Table of distance to the site's neighbours and substitution energy for carbon-doped crystals

The table lists 9 carbon-doped crystals with their distance to the site's neighbours and substitution energy. All values were calculated with PET-OMat-S in UPET.

```
crystal    crystal structure                                                              defect  mean distance to neighbours (Å)  substitution energy (eV)
Al4AsP3                 Amm2  C-doped, −1.2% biaxial strain in the (001) plane, cell of 32 atoms                            1.999                     1.388
SiGe                    P3m1                                           C-doped, cell of 36 atoms                            2.010                     1.288
Si2Ge                     Cm                                           C-doped, cell of 36 atoms                            2.017                     1.342
AlGaAsN                 Pmm2                                           C-doped, cell of 32 atoms                            2.021                     1.758
ZnS                      R3m                                           C-doped, cell of 40 atoms                            2.035                     5.736
Ge                   diamond                                           C-doped, cell of 32 atoms                            2.107                     2.191
HfTi7N4                 Amm2                                           C-doped, cell of 24 atoms                            2.114                     1.944
TiZn3AgP4              P-43m                                           C-doped, cell of 36 atoms                            2.120                     2.894
Pd2SiGe               Pmc2_1                                           C-doped, cell of 32 atoms                            2.603                     4.130
```

The largest value of the substitution energy is 5.736 eV, for C-doped ZnS. The smallest is 1.288 eV, for C-doped SiGe. In most cases, the crystal with the larger distance to the site's neighbours also has the higher substitution energy. Some pairs break this pattern. Against the trend, the substitution energy of C-doped HfTi7N4 is lower than that of C-doped ZnS, at 1.944 eV against 5.736 eV. This holds although the distance to the site's neighbours of C-doped HfTi7N4 is larger, at 2.114 Å against 2.035 Å. C-doped AlGaAsN and C-doped ZnS agree closely in distance to the site's neighbours, with 2.021 Å and 2.035 Å. They differ clearly in substitution energy, with 1.758 eV and 5.736 eV. The pure elements serve as the source and sink of exchanged atoms. All defects are neutral.